Calculated density of states near the Fermi level and substitution energy for a set of point defects in crystals that contain oxygen

Gathered in the table are 11 point defects in crystals that contain oxygen, together with their density of states near the Fermi level and substitution energy as calculated with GPAW using PBE.

| crystal | crystal structure | defect | DOS within 0.4 eV of the Fermi level (states/eV per atom) | substitution energy (eV) |
|---|---|---|---|---|
| Ba2TaSnO6 | P4/mmm | Nb-doped, cell of 40 atoms | 0.12 | 0.206 |
| Ba2TiNbO6 | P4/mmm | Mg-doped, cell of 40 atoms | 0.13 | 0.583 |
| CuBiTeO | P4/nmm | Ni-doped, cell of 32 atoms | 0.24 | 0.291 |
| TiIrO4 | Cmmm | In-doped, cell of 24 atoms | 0.38 | -1.672 |
| Sr2TiRuO6 | P4/mmm | Ba-doped, cell of 40 atoms | 0.39 | 0.305 |
| SrNb2PbO6 | P4/mmm | Bi-doped, cell of 40 atoms | 0.40 | 2.029 |
| Ir3WO8 | Cmmm | P-doped, cell of 24 atoms | 0.40 | 1.638 |
| HfV2MoO8 | Cmmm | Ti-doped, cell of 24 atoms | 0.41 | -2.119 |
| IrO2 | P4_2/mnm | N-doped, cell of 24 atoms | 0.46 | 1.808 |
| CsOs2O6 | Fd-3m | K-doped, cell of 36 atoms | 0.60 | 0.224 |
| RuBiO3 | R3c | Ge-doped, cell of 30 atoms | 0.65 | 0.252 |

No consistent connection between the density of states near the Fermi level and the substitution energy emerges from these data. At one end of the range of densities of states near the Fermi level stands Ge-doped RuBiO3 with 0.65 states/eV per atom, at the other Nb-doped Ba2TaSnO6 with 0.12 states/eV per atom.

All defects considered here are neutral, with energies given for atoms exchanged with the pure elements.